Volume per atom and density for crystals that contain chlorine

This table collects calculated volume per atom and density for 12 crystals that contain chlorine, obtained with PBE as implemented in the unnamed plane-wave code. From the formula alone follows the mean atomic mass, so this column is not a calculated result.

```
crystal  structure  volume per atom (Å³)  mean atomic mass (u)  density (g/cm³)
B3N2Cl      P6/mmm                 16.45                 15.98             1.61
BeBCl2       P-3m1                 16.68                 22.68             2.26
Al4Cl         Cmmm                 22.56                 28.68             2.11
NaCl          Cmmm                 27.21                 29.22             1.78
Si5Cl       P4/mmm                 21.59                 29.31             2.25
TiCl2F       P-6m2                 20.67                 34.44             2.77
HfH3Cl       P-3m1                 12.28                 43.39             5.87
AgCl         P-3m1                 22.10                 71.66             5.38
SnTeCl2     P4/mmm                 36.30                 79.30             3.63
AuBiCl4      F-43m                 23.31                 91.29             6.50
In3Cl     P6_3/mmc                 28.70                 94.98             5.50
ReCl      wurtzite                 15.60                110.83            11.80
```

For volume per atom, the extremes are SnTeCl2 with 36.30 Å³ and HfH3Cl with 12.28 Å³. Between mean atomic mass and volume per atom, the table shows no evident trend.